Here we list lattice parameters b for 8 crystals of space group C2/m that contain cobalt. The calculations used LDA and were run in GPAW 26.7.0. Unlike the other values, the mean atomic mass does not come from the calculations. It is fixed by the formula.

| crystal | mean atomic mass (u) | b (Å) |
|---|---|---|
| Al5Co2 | 36.1 | 2.667 |
| CoNi3Si8 | 38.3 | 3.769 |
| NbAl6Co | 39.2 | 3.775 |
| CeYCo4Si4 | 57.7 | 3.838 |
| MnCoNi2 | 57.8 | 2.399 |
| FeCoNi2 | 58.0 | 2.435 |
| CoNi2Ru | 69.3 | 2.498 |
| CoGeTe2 | 96.7 | 3.784 |

- The lattice parameter b is largest for CeYCo4Si4 and smallest for MnCoNi2. The values are 3.838 Å and 2.399 Å.
- Knowing the lattice parameter b of a crystal here does not help predict its mean atomic mass.
- Compare NbAl6Co (lattice parameter b 3.775 Å, mean atomic mass 39.2 u) with CoGeTe2 (lattice parameter b 3.784 Å, mean atomic mass 96.7 u). The lattice parameter b is close, the mean atomic mass is clearly different.
- Mean lattice parameter b: 2.775 Å for the 4 crystals that contain nickel, 3.516 Å for the others.